## Table of densities for crystals that contain nitrogen

Using the unnamed code with HISS, we calculated the densities of 11 crystals that contain nitrogen. Here are the numbers. The mean atomic mass is not a calculated result. It follows directly from the formula.

| crystal | structure | mean atomic mass (u) | density (g/cm³) |
|---|---|---|---|
| Y3N2 | R-3m | 58.9 | 5.35 |
| ScN | P4_2/mnm | 29.5 | 3.33 |
| AlN | P4_2/mnm | 20.5 | 3.20 |
| Zr2HfAlN | Cmcm | 80.4 | 7.83 |
| ZrHfTiAlN | Amm2 | 71.7 | 7.55 |
| TiMo2N | P4/nmm | 63.4 | 8.44 |
| Li3N | ReO3 type | 8.7 | 1.02 |
| Hf2NbN | Cmmm | 116.0 | 11.81 |
| HfZnN2 | P3m1 | 68.0 | 9.43 |
| TaNbN2 | Pmma | 75.5 | 12.06 |
| Al2Ga4P3N3 | P3m1 | 39.0 | 4.33 |

The highest density in the table belongs to TaNbN2 (12.06 g/cm³), and the lowest to Li3N (1.02 g/cm³). There is a tendency for a higher mean atomic mass to come with a higher density, with some exceptions. One exception is Zr2HfAlN compared with HfZnN2: Zr2HfAlN has the higher mean atomic mass of the two (80.4 u against 68.0 u), yet its density is lower (7.83 g/cm³ against 9.43 g/cm³). Although the atoms in Zr2HfAlN are heavier than those in HfZnN2, Zr2HfAlN is less dense, because each atom occupies more volume: 17.0 Å³ compared with 12.0 Å³. On average, the density is 9.15 g/cm³ for the 4 crystals that contain hafnium and 5.39 g/cm³ for all others.